Below are mean nearest-neighbour distance and density for 18 crystals of space group Pmmm. They come from calculations with PBEsol, carried out in GPAW 26.7.0. The mean atomic masses were worked out from the formulas alone.

\begin{tabular}{lrrr}
\hline
crystal & mean nearest-neighbour distance (Å) & density (g/cm³) & mean atomic mass (u) \\
\hline
HfNi2W & 2.618 & 14.2 & 120 \\
TiCoRuMo & 2.626 & 9.3 & 76 \\
NiCu3 & 2.489 & 9.3 & 62 \\
Al3CuPtIr & 2.469 & 9.1 & 89 \\
ZrHfSiGe & 2.726 & 8.6 & 93 \\
AlCo2Ni & 2.458 & 7.6 & 51 \\
Nb2WMoO8 & 1.988 & 7.3 & 49 \\
ZrTaV2Si4 & 2.541 & 6.9 & 61 \\
Ge3SnO8 & 1.911 & 6.3 & 39 \\
TiPdSi2 & 2.623 & 6.3 & 53 \\
HfTi2NbO8 & 1.988 & 6.1 & 41 \\
Ti3NbC4 & 2.157 & 5.8 & 36 \\
Sn4SeS3 & 2.874 & 5.6 & 81 \\
Ge4SeS3 & 2.675 & 4.9 & 58 \\
Mg2ZnO3 & 2.110 & 4.7 & 27 \\
ZrTi7Si8 & 2.617 & 4.6 & 41 \\
YScB4 & 2.071 & 4.5 & 30 \\
Ca6As2Br3Cl3 & 2.865 & 3.2 & 53 \\
\hline
\end{tabular}

There is a tendency for mean atomic mass and mean nearest-neighbour distance to go up together, with some exceptions. The tendency does not hold for Al3CuPtIr and Ca6As2Br3Cl3. Although Al3CuPtIr has the higher mean atomic mass, 89 u compared with 53 u, its mean nearest-neighbour distance of 2.469 Å is smaller than the 2.865 Å of Ca6As2Br3Cl3.